Aluminium-doped crystals and their calculated maximum gap near the Fermi level, change in volume per atom, substitution energy and distance to the site's neighbours

The table below gives maximum gap near the Fermi level, change in volume per atom, substitution energy and distance to the site's neighbours for 17 aluminium-doped crystals. All values were obtained from PBE calculations carried out in VASP.

| crystal | crystal structure | defect | max. gap near the Fermi level (eV) | change in volume (%) | substitution energy (eV) | mean distance to neighbours (Å) |
|---|---|---|---|---|---|---|
| Si2N2O | Cmc2_1 | Al-doped, cell of 30 atoms | 4.796 | 2.1 | 1.60 | 1.82 |
| ZnSe | zinc blende | Al-doped, cell of 32 atoms | 1.084 | 1.8 | 0.87 | 2.46 |
| Zn5SeS4 | I-4 | Al-doped, cell of 30 atoms | 1.770 | 1.7 | 0.97 | 2.31 |
| Zn2CdS3 | P3m1 | Al-doped, cell of 36 atoms | 1.136 | 1.3 | 0.60 | 2.32 |
| Mg3ZnO4 | Cmmm | Al-doped, cell of 32 atoms | 2.928 | 1.0 | −0.97 | 2.00 |
| MgZnCd2Se4 | I-4 | Al-doped, cell of 32 atoms | 1.007 | 0.4 | 1.56 | 2.47 |
| ZnF2 | rutile | Al-doped, cell of 24 atoms | 3.262 | 0.4 | −2.38 | 1.86 |
| Ge3N4 | I-43d | Al-doped, cell of 28 atoms | 1.606 | 0.2 | −1.53 | 1.87 |
| ZnSiN2 | P3m1 | Al-doped, +1.2% biaxial strain in the (0001) plane, cell of 36 atoms | 0.729 | 0.1 | −0.94 | 1.81 |
| MgZn2O3 | Cm | Al-doped, cell of 36 atoms | 1.307 | −0.1 | −2.74 | 1.81 |
| MgZn3O4 | P3m1 | Al-doped, cell of 32 atoms | 1.164 | −0.2 | −2.65 | 1.82 |
| SiGe2Sn3N8 | Imm2 | Al-doped, cell of 28 atoms | 0.954 | −0.5 | −1.66 | 2.08 |
| MgSnAs2 | I-42d | Al-doped, cell of 32 atoms | 0.523 | −1.5 | 0.03 | 2.49 |
| Si3Sn | R3 | Al-doped, cell of 24 atoms | 0.250 | −1.6 | 0.16 | 2.53 |
| Sc3InN4 | I4/mmm | Al-doped, cell of 32 atoms | 0.578 | −2.3 | −2.54 | 2.17 |
| Ga2InN3 | R3 | Al-doped, cell of 24 atoms | 1.000 | −3.6 | −3.26 | 1.91 |
| Zn2CdO3 | P3m1 | Al-doped, cell of 24 atoms | 0.319 | −3.6 | −4.66 | 1.80 |

A larger change in volume per atom is mostly accompanied by a larger maximum gap near the Fermi level in this set, though not in every case. Compared with Al-doped ZnF2, Al-doped ZnSe has a larger change in volume per atom (1.8 % versus 0.4 %) but a maximum gap near the Fermi level that is smaller (1.084 eV versus 3.262 eV), contrary to the general tendency. A further exception is found for Al-doped MgZnCd2Se4 and Al-doped MgZn2O3: Al-doped MgZnCd2Se4 has the larger change in volume per atom (0.4 % against −0.1 %), yet its maximum gap near the Fermi level of 1.007 eV is smaller than the value of 1.307 eV for Al-doped MgZn2O3. The largest maximum gap near the Fermi level in the table belongs to Al-doped Si2N2O (4.796 eV), and the smallest to Al-doped Si3Sn (0.250 eV). The 3 crystals that contain tin have a mean maximum gap near the Fermi level of 0.576 eV, the others one of 1.620 eV. Each defect is neutral, and its energy is defined for atoms exchanged with the pure elements.